Calculated ionisation energy and minimum direct gap of films that contain silicon

For 9 films that contain silicon, the ionisation energy and minimum direct gap given below were calculated with PBEsol using Quantum ESPRESSO.

| crystal | crystal structure | film | ionisation energy (eV) | minimum direct gap (eV) |
|---|---|---|---|---|
| SiGe(010) | Imm2 | 19.4 Å, H-capped | 4.3 | 0.41 |
| Si3Ge2C(11-20) | P3m1 | 3.6 Å | 4.9 | 0.71 |
| Si2Ge2AsN3O2(100) | – | 10 Å, As at the surface | 5.3 | 1.44 |
| Si3Sn(010) | Fmm2 | 4.8 Å, H-capped | 5.0 | 1.83 |
| Si3Ge(11-20) | R3m | 3.9 Å, H-capped | 5.0 | 2.05 |
| ZnSiO3(001) | C2/m | 16.6 Å | 7.7 | 2.78 |
| Li2SiO3(110) | Cmc2_1 | 4.7 Å | 5.7 | 3.93 |
| Y2Si2O7(110) | C2/m | 16.1 Å | 6.4 | 4.29 |
| CsKSiF6(110) | F-43m | 12.1 Å | 7.9 | 6.69 |

In most pairs of crystals, the one whose minimum direct gap is larger also has the higher ionisation energy. Take Si3Ge(11-20) and Si2Ge2AsN3O2(100). The minimum direct gap of Si3Ge(11-20) is larger, 2.05 eV against 1.44 eV, but its ionisation energy, 5.0 eV, is lower than that of Si2Ge2AsN3O2(100), 5.3 eV. A mean ionisation energy of 4.9 eV applies to the 4 crystals that contain germanium, while the rest average 6.5 eV.